The table below gives the density and mean nearest-neighbour distance of 15 crystals that contain carbon, as calculated with PBEsol in VASP 6.6.1. The mean atomic mass is listed for reference. It follows from the formula and is not a result of the calculations.

```
crystal           density (g/cm³)  mean atomic mass (u)  mean nearest-neighbour distance (Å)
SrLi4CS (P-6m2)              2.19                 22.78                                 2.26
CO2 (C222_1)                 3.08                 14.67                                 1.38
Sc4C3N (Pm-3m)               3.93                 28.73                                 2.30
K2PtC2 (P-3m1)               4.21                 59.46                                 2.10
SiGe2C (Pmm2)                4.64                 46.34                                 2.16
TaNbSi3C5 (P3m1)             5.91                 41.82                                 1.95
NbInC2 (P6_3mc)              6.31                 57.94                                 2.05
LiAuB2C2 (P-3m1)             6.74                 41.59                                 1.88
Nb2AlCN2 (I4mm)              6.91                 42.14                                 2.10
HgCN2 (R-3m)                 7.17                 60.15                                 1.53
Hf2Ti6CN3 (C2/m)             7.42                 58.18                                 2.10
TaNb7C8 (P2/m)               8.75                 57.96                                 2.22
Nb4WCN4 (P3m1)               9.74                 62.35                                 2.19
Mo3C (Pnma)                  9.89                 74.97                                 2.17
TaVCN (P3m1)                10.81                 64.48                                 2.13
```

The density is highest for TaVCN (10.81 g/cm³) and lowest for SrLi4CS (2.19 g/cm³). Where the density is higher, the mean atomic mass is mostly higher too. Against this tendency, Nb2AlCN2 has a higher density than K2PtC2 (6.91 g/cm³ against 4.21 g/cm³) and still a lower mean atomic mass (42.14 u against 59.46 u). For K2PtC2 a volume per atom of 23.4 Å³ is found, compared with 10.1 Å³ for Nb2AlCN2. Density being the mean atomic mass over the volume per atom, this larger volume accounts for K2PtC2 being less dense than Nb2AlCN2 despite its heavier atoms. The 3 crystals that contain tantalum have a mean density of 8.49 g/cm³, and the others one of 6.02 g/cm³.